### Computed density of states near the Fermi level and formation energy of crystals that contain sulfur

This file holds density of states near the Fermi level and formation energy for 12 crystals that contain sulfur. The values come from PBE+D3(BJ) calculations run in GPAW 26.7.0. Unlike the other values, the mean atomic mass does not come from the calculations. It is fixed by the formula.

```
crystal     structure  mean atomic mass (u)  DOS within 0.2 eV of the Fermi level (states/eV per atom)  formation energy (eV/atom)
TaSbH2S6           R3                    50                                                       0.24                      -0.227
NbMoS4          P-6m2                    53                                                       0.43                      -1.087
AgGaS2          P-6m2                    60                                                       0.37                      -0.150
TiMoSe2S2          Pm                    61                                                       0.60                      -0.923
NbMo2Se3S3         Cm                    69                                                       0.37                      -0.911
Ge2TeSeS2        P3m1                    69                                                       0.41                      -0.187
VMoTe2S2         P3m1                    78                                                       0.28                      -0.631
ZrHf2TeS5        P3m1                    82                                                       0.16                      -1.546
ReWSe2S2         P3m1                    99                                                       0.49                      -0.502
Ta2Se3S          P3m1                   105                                                       0.77                      -0.889
Ta2Se3S            Pm                   105                                                       0.70                      -0.908
GaAuTeS           R3m                   107                                                       0.13                      -0.218
```

Among these crystals, the formation energy of AgGaS2 is highest, at -0.150 eV/atom. The formation energy of ZrHf2TeS5 is lowest, at -1.546 eV/atom. In this table, the formation energy says little about the density of states near the Fermi level.